For 9 oxygen vacancies, outward shift of the neighbours, maximum shift of a host atom, maximum gap near the Fermi level and defect formation energy were calculated with r2SCAN using the unnamed code and are tabulated below.

| crystal | crystal structure | defect | mean outward shift of neighbours (Å) | max. shift of a host atom (Å) | max. gap near the Fermi level (eV) | defect formation energy (eV) |
|---|---|---|---|---|---|---|
| SiGeSnO6 | P1 | O vacancy (site 5 of 6), cell of 26 atoms | -0.3 | 0.5 | 3.5 | 2.861 |
| Sc2O3 | Ia-3 | O vacancy, cell of 39 atoms | 0.0 | 0.1 | 3.2 | 0.529 |
| TaAlO4 | Pbcn | O vacancy (next to 2 Al and 1 Ta), cell of 47 atoms | 0.0 | 0.1 | 2.6 | 7.248 |
| ZnO | zinc blende | O vacancy, cell of 31 atoms | -0.2 | 0.2 | 2.2 | 4.092 |
| MgZn5O6 | Cm | O vacancy (site 3 of 6), cell of 35 atoms | -0.2 | 0.3 | 2.1 | 4.615 |
| InGaZnO4 | Imma | O vacancy (next to 2 Ga, 1 In and 1 Zn), cell of 27 atoms | -0.1 | 0.7 | 1.8 | 4.662 |
| LiNbO2 | P6_3/mmc | O vacancy, cell of 31 atoms | 0.0 | 0.1 | 1.3 | 6.037 |
| ThSO | P4/nmm | O vacancy, cell of 23 atoms | 0.0 | 0.0 | 1.2 | 6.342 |
| W4S3O5 | – | O vacancy (site 3 of 4), sheet, cell of 35 atoms | 0.0 | 0.1 | 1.0 | 4.528 |

The maximum shift of a host atom is largest for the O vacancy in InGaZnO4 (0.7 Å) and smallest for the O vacancy in ThSO (0.0 Å). Crystals with a larger maximum shift of a host atom mostly have a smaller outward shift of the neighbours. The O vacancy in InGaZnO4 is an exception: its maximum shift of a host atom is larger than that of the O vacancy in ZnO (0.7 Å against 0.2 Å), yet its outward shift of the neighbours is larger (-0.1 Å against -0.2 Å). Averaged over the 3 crystals that contain zinc, the maximum shift of a host atom is 0.4 Å. Over the others it is 0.1 Å.